Below are Poisson's ratio, bulk modulus and Fermi velocity of 10 crystals with the fluorite structure, all computed with PBE in VASP.

```
crystal  Poisson's ratio  bulk modulus (GPa)  mean Fermi velocity (×10⁵ m/s)
CrH2              0.2527              170.87                            3.30
VH2               0.2755              175.60                            3.37
LaH2              0.2715               62.68                            4.98
NbH2              0.3029              179.64                            5.38
NiAs2             0.3821              112.85                            5.46
MoH2              0.3074              209.62                            5.58
LuH2              0.2240               93.23                            7.15
CoSi2             0.3358              180.33                            7.45
LiGa2             0.4015               35.12                           11.61
AuBi2             0.4512               64.58                           12.46
```

Of all entries, AuBi2 has the highest Fermi velocity (12.46 ×10⁵ m/s) and CrH2 the lowest (3.30 ×10⁵ m/s). The Fermi velocity is mostly higher where the Poisson's ratio is higher.

VH2 and LuH2 break the pattern. The Poisson's ratio of VH2 is higher (0.2755 against 0.2240), but its Fermi velocity is lower (3.37 ×10⁵ m/s against 7.15 ×10⁵ m/s). Averaged over the 6 crystals that contain hydrogen, the Fermi velocity is 4.96 ×10⁵ m/s. Over the remaining crystals it is 9.25 ×10⁵ m/s.